Calculated formation energy and volume per atom of crystals of space group P3m1 that contain nitrogen

For this exercise, 8 crystals of space group P3m1 that contain nitrogen were calculated with PBEsol in Quantum ESPRESSO 7.5, and the table gives their formation energy and volume per atom.

\begin{tabular}{lrr}
\hline
crystal & formation energy (eV/atom) & volume per atom (Å³) \\
\hline
In3As2N & 0.0603 & 23.57 \\
Ga3In3Sb2N4 & -0.0311 & 17.67 \\
ZnGeN2 & -0.1317 & 11.50 \\
AlGa4B3As4N4 & -0.2302 & 13.67 \\
Ga6PN5 & -0.4366 & 12.61 \\
NbW2CN2 & -0.5830 & 10.37 \\
Ta3VCN3 & -1.0891 & 10.26 \\
ZrTi2CN2 & -1.5811 & 10.39 \\
\hline
\end{tabular}

As a rule, the formation energy and the volume per atom rise together here, although the rule need not hold for every pair. A case that runs against it is ZnGeN2, whose formation energy of −0.1317 eV/atom exceeds the −0.2302 eV/atom of AlGa4B3As4N4, while its volume per atom of 11.50 Å³ is smaller than the value for AlGa4B3As4N4, 13.67 Å³. In this set, no crystal has a formation energy above that of In3As2N (0.0603 eV/atom), and none has one below that of ZrTi2CN2 (−1.5811 eV/atom).